**Densities of states near the Fermi level across crystals of space group Cmmm**

Table entries give the densities of states near the Fermi level for 14 crystals of space group Cmmm. These values come from r2SCAN calculations carried out in VASP 6.6.1. Unlike the other columns, the mean atomic mass comes from the formula alone.

```
crystal     DOS within 0.2 eV of the Fermi level (states/eV per atom)  mean atomic mass (u)
MgAl3                                                            0.35                    26
Al4TeSeO4                                                        0.13                    38
Mo2P3F3                                                          0.39                    43
BaNi3O4                                                          0.45                    47
ZrMoS4                                                           0.77                    53
NaSrTa2O6                                                        0.18                    57
TaAl2                                                            0.42                    78
TaSeO                                                            0.41                    92
Al4CoPtIr2                                                       0.21                    93
WSi                                                              0.53                   106
NiIr                                                             1.59                   125
YCoIr4                                                           1.25                   153
AgRe2                                                            0.83                   160
ReW                                                              0.75                   185
```

- The density of states near the Fermi level ranges from 0.13 states/eV per atom for Al4TeSeO4 to 1.59 states/eV per atom for NiIr.
- The mean atomic mass and the density of states near the Fermi level tend to increase together.
- The tendency does not hold for Al4CoPtIr2 and BaNi3O4: Al4CoPtIr2 has the higher mean atomic mass, 93 u against 47 u, but a lower density of states near the Fermi level, 0.21 states/eV per atom against 0.45 states/eV per atom.
- NaSrTa2O6 and Mo2P3F3 form a second exception. NaSrTa2O6 has the higher mean atomic mass of the two, at 57 u against 43 u. Its density of states near the Fermi level, however, is lower than that of Mo2P3F3, at 0.18 states/eV per atom against 0.39 states/eV per atom.